We calculated the substitution energy and distance to the site's neighbours of 6 lanthanum-doped crystals that contain phosphorus with r2SCAN, using the unnamed code, and the results are collected in the table.

\begin{tabular}{lrrrr}
\hline
crystal & crystal structure & defect & substitution energy (eV) & mean distance to neighbours (Å) \\
\hline
BaCuSi2P3 & P2\_1/m & La-doped, cell of 42 atoms & 0.916 & 3.3014 \\
Ca3As2P & P-62m & La-doped, cell of 36 atoms & -0.395 & 3.0087 \\
YP & rock salt & La-doped, cell of 32 atoms & 0.377 & 2.9151 \\
Ba3P4 & Fdd2 & La-doped, cell of 28 atoms & 0.024 & 3.1690 \\
Ca5P8 & C2/m & La-doped, cell of 26 atoms & 0.131 & 3.0697 \\
Ba3P & P6\_3/mcm & La-doped, cell of 24 atoms & 0.444 & 2.7861 \\
\hline
\end{tabular}

No crystal in the table exceeds La-doped BaCuSi2P3 in substitution energy, which reaches 0.916 eV there, and none falls below La-doped Ca3As2P, at -0.395 eV. In this set, the distance to the site's neighbours does not follow the substitution energy in any recognisable way. Averaged over the 3 crystals that contain barium, the substitution energy comes to 0.461 eV. For the remaining crystals the mean is 0.038 eV. Here the defects are neutral, and the energies refer to exchange of atoms with the pure elements.